**Crystals that contain indium: volume per atom, density and maximum zone-centre phonon frequency without LO shift**

The following table gives volume per atom, density and maximum zone-centre phonon frequency without LO shift for 10 crystals that contain indium. These are calculated values, obtained with VASP 6.6.1 at the PBE level. Mean atomic mass is included for reference. It is set by the formula and is not a calculated quantity.

| crystal | volume per atom (Å³) | density (g/cm³) | mean atomic mass (u) | max. phonon at Γ, no LO shift (cm⁻¹) |
|---|---|---|---|---|
| InAgO (half-Heusler) | 17.30 | 7.6 | 79.6 | 109.5 |
| K2NaInAs2 (Ibam) | 30.33 | 3.3 | 61.0 | 195.7 |
| InAuSn2 (P-3m1) | 27.59 | 8.3 | 137.3 | 123.8 |
| Al5InAs6 (P31m) | 24.42 | 4.0 | 58.3 | 348.4 |
| In4As3P (Pmm2) | 28.83 | 5.1 | 89.4 | 287.6 |
| ScAlInN3 (Imm2) | 11.10 | 5.7 | 38.1 | 586.0 |
| Ga3InN4 (Pm) | 12.78 | 6.2 | 47.5 | 660.3 |
| Ga2InN3 (P-3m1) | 10.85 | 7.6 | 49.4 | 573.8 |
| InTe (I4/mcm) | 33.66 | 6.0 | 121.2 | 175.8 |
| AlInBiSb (R3m) | 34.89 | 5.6 | 118.1 | 291.1 |

The highest maximum zone-centre phonon frequency without LO shift belongs to Ga3InN4 (660.3 cm⁻¹) and the lowest to InAgO (109.5 cm⁻¹). There is a general tendency for the maximum zone-centre phonon frequency without LO shift to be lower where the mean atomic mass is higher.

This does not hold for every pair. InTe has the higher mean atomic mass (121.2 u against 79.6 u for InAgO), yet its maximum zone-centre phonon frequency without LO shift is higher: 175.8 cm⁻¹ against 109.5 cm⁻¹. AlInBiSb and K2NaInAs2 are a further exception: AlInBiSb has the higher mean atomic mass (118.1 u against 61.0 u), yet its maximum zone-centre phonon frequency without LO shift, at 291.1 cm⁻¹, is higher than that of K2NaInAs2 at 195.7 cm⁻¹. Averaged over the 3 crystals that contain nitrogen, the maximum zone-centre phonon frequency without LO shift is 606.7 cm⁻¹. For the others the mean is 218.8 cm⁻¹.